Isotopically pure lattice thermal conductivity at 300 K and volume per atom of crystals of two elements

The following table gives the isotopically pure lattice thermal conductivity at 300 K and volume per atom for 6 crystals of two elements. Every entry is the result of a PET-MAD-S 1.6 calculation performed with UPET.

```
crystal	structure	lattice thermal conductivity at 300 K, single isotopes (W/(m K))	volume per atom (Å³)
GeO2	P3_121	6.73	13.68
La2O3	R-3	3.65	18.77
ZnSe	wurtzite	20.25	22.78
MgSe	rock salt	10.99	20.53
ZnTe	wurtzite	25.85	28.52
AuP2	P2_1/c	3.34	19.10
```

On the whole, crystals with a higher isotopically pure lattice thermal conductivity at 300 K also have a larger volume per atom, although the rule is not without exceptions. Consider GeO2 and AuP2. The isotopically pure lattice thermal conductivity at 300 K is 6.73 W/(m K) for GeO2 and 3.34 W/(m K) for AuP2, so GeO2 has the higher isotopically pure lattice thermal conductivity at 300 K. Its volume per atom, however, is smaller: 13.68 Å³, as against 19.10 Å³. The volume per atom ranges from 13.68 Å³ for GeO2 to 28.52 Å³ for ZnTe.